**Films that contain sulfur compared by surface energy and mean nearest-neighbour distance**

This table collects 17 films that contain sulfur together with their surface energy and mean nearest-neighbour distance. The values come from calculations with PET-OMat-S, run in UPET.

```
crystal           crystal structure    film  surface energy (J/m²)  mean nearest-neighbour distance (Å)
CdPb4Te4S(11-20)                R3m   8.8 Å                   0.13                                 2.92
Pb5SeS4(010)                   C2/m   6.4 Å                   0.51                                 2.74
CdHgS2(11-20)                   R3m  10.5 Å                   0.26                                 2.53
In2SeS(100)                  Pmn2_1   6.1 Å                   0.49                                 2.50
NbPS(001)                      Immm  17.8 Å                   1.37                                 2.49
ScInS3(010)                      Cm   7.6 Å                   0.41                                 2.46
TiS(11-20)                  WC type   4.9 Å                   1.36                                 2.43
Li2GePbS4(100)                I-42m  13.0 Å                   0.34                                 2.38
La2SO2(11-20)                 P-3m1   4.0 Å                   0.74                                 2.35
SrS3(100)                      Aea2  10.1 Å                   0.25                                 2.31
MgZn4S5(11-20)                  R3m   7.8 Å                   0.41                                 2.31
Nb2S5(100)                       C2  15.6 Å                   0.11                                 2.29
LiGaS2(100)                  Pna2_1   9.8 Å                   0.45                                 2.26
In2CS(11-20)                    R3m   3.8 Å                   0.60                                 2.23
CuS(001)                       Cmcm  13.7 Å                   0.59                                 2.21
TlBS3(010)                   P2_1/c  11.8 Å                   0.02                                 2.18
Na2SO4(001)                    Fddd   6.2 Å                   0.31                                 1.74
```

For this set of crystals, there is no clear link between the mean nearest-neighbour distance and the surface energy. NbPS(001) and ScInS3(010) are close in mean nearest-neighbour distance, 2.49 Å against 2.46 Å, yet they differ clearly in surface energy, 1.37 J/m² against 0.41 J/m².